Computed density of states near the Fermi level, shear modulus, elastic constant C44 and elastic constant C33 for crystals of space group P-6m2

This table gives the density of states near the Fermi level, shear modulus, elastic constant C44 and elastic constant C33 of 13 crystals of space group P-6m2. All values were calculated with PBEsol using Quantum ESPRESSO.

| crystal | DOS within 0.2 eV of the Fermi level (states/eV per atom) | shear modulus (GPa) | C44 (GPa) | C33 (GPa) |
|---|---|---|---|---|
| TaVN2 | 0.090 | 256 | 253.17 | 888.7 |
| Ta2VN3 | 0.079 | 254 | 247.69 | 874.8 |
| NiRh3 | 1.837 | 106 | 77.96 | 453.6 |
| TaW2C3 | 0.346 | 242 | 234.74 | 919.7 |
| Ta2WCN2 | 0.272 | 218 | 231.78 | 775.2 |
| Nb3MoN4 | 0.262 | 185 | 161.67 | 644.0 |
| VW3N4 | 0.421 | 212 | 166.19 | 801.4 |
| Zr3MoN4 | 0.547 | 117 | 96.94 | 498.8 |
| VMo3N4 | 0.464 | 214 | 168.68 | 824.5 |
| ScV2BrN2 | 0.688 | 70 | 31.11 | 415.8 |
| ScCu2IN2 | 0.773 | 44 | 31.16 | 179.7 |
| Al3Ag | 0.313 | 35 | 32.35 | 137.7 |
| Ta2NbN3 | 0.068 | 248 | 247.36 | 841.5 |

Of the crystals in the table, TaVN2 has the highest shear modulus (256 GPa) and Al3Ag the lowest (35 GPa). Crystals with a higher elastic constant C44 tend to have a higher shear modulus as well, although the trend is not without exceptions. The tendency does not hold for Al3Ag and ScV2BrN2. The elastic constant C44 of Al3Ag is higher (32.35 GPa, against 31.11 GPa for ScV2BrN2). Its shear modulus is lower (35 GPa, against 70 GPa). Of the crystals in the table, 5 contain tantalum. Their mean shear modulus is 244 GPa, while that of the others is 123 GPa.